The table below gives the electron affinity, band gap, mean nearest-neighbour distance and surface energy of 9 films that contain nitrogen. I calculated all values with PBEsol in the unnamed code.

```json
[
  {"crystal": "Mg2SbN3(110)", "crystal structure": "Cmc2_1", "film": "5.1 Å", "electron affinity (eV)": 4.426, "band gap (eV)": 0.83, "mean nearest-neighbour distance (Å)": 1.97, "surface energy (J/m²)": 1.698},
  {"crystal": "GaN(10-10)", "crystal structure": "wurtzite", "film": "11.0 Å", "electron affinity (eV)": 4.141, "band gap (eV)": 1.60, "mean nearest-neighbour distance (Å)": 1.89, "surface energy (J/m²)": 1.773},
  {"crystal": "ZnAlNO(100)", "crystal structure": "Pca2_1", "film": "11.0 Å", "electron affinity (eV)": 3.887, "band gap (eV)": 1.74, "mean nearest-neighbour distance (Å)": 1.83, "surface energy (J/m²)": 1.630},
  {"crystal": "ScInN2(010)", "crystal structure": "Cm", "film": "5.3 Å", "electron affinity (eV)": 3.457, "band gap (eV)": 0.99, "mean nearest-neighbour distance (Å)": 2.05, "surface energy (J/m²)": 1.572},
  {"crystal": "Mg3N2(10-10)", "crystal structure": "P6_3/mmc", "film": "12.0 Å", "electron affinity (eV)": 3.115, "band gap (eV)": 0.31, "mean nearest-neighbour distance (Å)": 2.05, "surface energy (J/m²)": 1.367},
  {"crystal": "ZnCN2(110)", "crystal structure": "I-42d", "film": "15.5 Å", "electron affinity (eV)": 3.090, "band gap (eV)": 3.05, "mean nearest-neighbour distance (Å)": 1.40, "surface energy (J/m²)": 0.370},
  {"crystal": "YSc3InN5(110)", "crystal structure": "I4mm", "film": "9.2 Å", "electron affinity (eV)": 2.883, "band gap (eV)": 0.69, "mean nearest-neighbour distance (Å)": 2.20, "surface energy (J/m²)": 1.056},
  {"crystal": "ScAlGaN3(11-20)", "crystal structure": "P3m1", "film": "9.7 Å", "electron affinity (eV)": 2.655, "band gap (eV)": 1.95, "mean nearest-neighbour distance (Å)": 1.91, "surface energy (J/m²)": 1.633},
  {"crystal": "ScN(110)", "crystal structure": "zinc blende", "film": "6.8 Å", "electron affinity (eV)": 2.061, "band gap (eV)": 1.60, "mean nearest-neighbour distance (Å)": 2.02, "surface energy (J/m²)": 1.666}
]
```

Of the crystals in the table, ZnCN2(110) has the largest band gap (3.05 eV) and Mg3N2(10-10) the smallest (0.31 eV). As a tendency, the band gap and the mean nearest-neighbour distance run in opposite directions: the crystals whose band gap is larger mostly have a mean nearest-neighbour distance that is smaller. The tendency does not hold for ScInN2(010) and Mg2SbN3(110). The band gap is 0.99 eV for ScInN2(010) and 0.83 eV for Mg2SbN3(110), so it is larger for ScInN2(010), whereas the mean nearest-neighbour distance of ScInN2(010) (2.05 Å) is larger than that of Mg2SbN3(110) (1.97 Å).